This table covers 12 crystals of four elements. The columns give effective hole mass and band gap, calculated with SCAN in GPAW. The structures used here come from a relaxation with PBEsol. That step came first.

```
crystal     structure  hole mass (mₑ)  band gap (eV)
RbKSn2O3         R-3m             0.2            1.2
Al2InAs2P        P3m1             0.2            1.2
CsPbBrCl2      P4/mmm             0.2            1.9
Si2GeSnO8         P-1             1.4            3.2
Ti2GeSnO8         P-1             1.8            2.1
Mg4TeSeS2        P3m1             0.5            1.9
Zn4TeSeS2        P3m1             0.3            0.7
Al6SbAs3P2       P31m             0.3            2.0
YInSi2O7           C2             2.5            4.3
ZnCdHgSe3        P3m1             0.1            0.3
RbKPtCl6        F-43m             2.6            2.3
MgTi2GeO6          R3             4.0            1.8
```

MgTi2GeO6 has the largest effective hole mass in the table, 4.0 mₑ. The smallest effective hole mass belongs to ZnCdHgSe3, with 0.1 mₑ. Where the effective hole mass is larger, the band gap is mostly larger too.

MgTi2GeO6 does not follow this. Its effective hole mass is larger than that of Si2GeSnO8, 4.0 mₑ against 1.4 mₑ. Yet its band gap is smaller: 1.8 eV against 3.2 eV. The mean effective hole mass is 2.4 mₑ for the 3 crystals that contain germanium. It is 0.8 mₑ for the rest.